## Computed lattice parameter a and elastic constant C12, crystals of space group F-43m that contain silver

Given: the lattice parameter a and elastic constant C12 of 7 crystals of space group F-43m that contain silver, as calculated with EAM in LAMMPS 22 Jul 2025.

```
crystal,a (Å),C12 (GPa)
AlCu2Ag,6.1530,108.1
ZrAg5,7.5948,87.7
TiCu4Ag,6.9289,91.2
AlCuAgPt,6.1811,91.2
AlNiCuAg,6.1200,111.3
NiCu2Ag,6.0029,145.6
FeCoAgPb,6.4935,117.8
```

At 145.6 GPa, the elastic constant C12 of NiCu2Ag is the highest. At 87.7 GPa, that of ZrAg5 is the lowest. Where the elastic constant C12 is higher, the lattice parameter a tends to be smaller. Compare FeCoAgPb and AlCu2Ag: FeCoAgPb has the higher elastic constant C12 (117.8 GPa, 108.1 GPa), but the larger lattice parameter a (6.4935 Å, 6.1530 Å).